### Calculated net spin moment per atom, density of states near the Fermi level and degree of spin polarisation near the Fermi level of crystals of four elements

VASP 6.6.1 calculations at the r2SCAN+rVV10 level gave the net spin moment per atom, density of states near the Fermi level and degree of spin polarisation near the Fermi level of 10 crystals of four elements shown in the table. Structural relaxation had been carried out beforehand with r2SCAN. The mean atomic mass depends only on the formula and is therefore not a calculated result.

```
crystal     structure  net moment per atom (μB)  mean atomic mass (u)  DOS within 0.2 eV of the Fermi level (states/eV per atom)  degree of spin polarisation (%)
La2CrNiO6       Fm-3m                      0.40                    48                                                      0.642                              100
Sr2HfRuO6        I4/m                      0.20                    55                                                      0.286                              100
SrCaRu2O6        Imm2                      0.40                    43                                                      0.285                              100
Ba2ZrRuO6      P4/mmm                      0.22                    56                                                      0.206                               83
Al4CoPtIr2       Cmmm                      0.15                    93                                                      0.211                               42
Sr2TiRuO6        I4/m                      0.20                    42                                                      0.217                              100
Ca2ZrRuO6      P4/mmm                      0.21                    37                                                      0.203                               90
HfTiCrN3         Imm2                      0.38                    53                                                      0.300                               25
Sr2NbRuO6        I4/m                      0.10                    47                                                      0.306                              100
Al4CoPtRh2     P4/mmm                      0.11                    71                                                      0.342                               34
```

- With 0.642 states/eV per atom, La2CrNiO6 has the highest density of states near the Fermi level in the table, while Ca2ZrRuO6 has the lowest, 0.203 states/eV per atom.
- No clear relation between the density of states near the Fermi level and the mean atomic mass can be seen in this table.
- Averaged over the 6 crystals that contain ruthenium, the density of states near the Fermi level is 0.251 states/eV per atom, compared with 0.374 states/eV per atom for the remaining crystals.